Formation energy, density, effective electron mass and mean nearest-neighbour distance for a set of crystals of four elements

The table lists the formation energy, density, effective electron mass and mean nearest-neighbour distance of 11 crystals of four elements. All values were calculated with PBE in Quantum ESPRESSO. Densities from PBE are usually slightly too low. This is because the volumes are slightly larger than measured. These calculations do not show whether all of these crystals can be made. Some exist only on paper.

```
crystal,structure,formation energy (eV/atom),density (g/cm³),electron mass (mₑ),mean nearest-neighbour distance (Å)
Cs2Ga2SO3,R-3m,-1.5061,4.40,0.225,2.325
TiSnPb2O6,Fm-3m,-1.7849,8.49,0.306,2.160
MgZn3Si4N8,P1,-0.8859,4.34,0.334,1.830
Sc4GaInN6,Pmmn,-1.1777,5.40,0.413,2.204
RbKMn2F6,Fm-3m,-2.5751,3.70,0.485,2.315
LaYGa2O6,P4/mmm,-2.4969,6.61,0.561,2.089
ScAlBi2O6,R3,-2.1936,7.63,0.563,2.036
SrCaTi2O6,P4/mmm,-3.1198,4.43,0.574,2.109
HfSiGeO6,P2,-2.5491,3.75,0.656,1.706
InFe2BiO6,R3,-1.2878,7.25,1.353,2.025
MnSiCO,Cm,-0.8494,4.08,1.617,1.857
```

The formation energy does not follow the mean nearest-neighbour distance in any clear way in this table. Compare Cs2Ga2SO3 with RbKMn2F6. Their values of mean nearest-neighbour distance are close, at 2.325 Å and 2.315 Å. Their values of formation energy are not: −1.5061 eV/atom and −2.5751 eV/atom.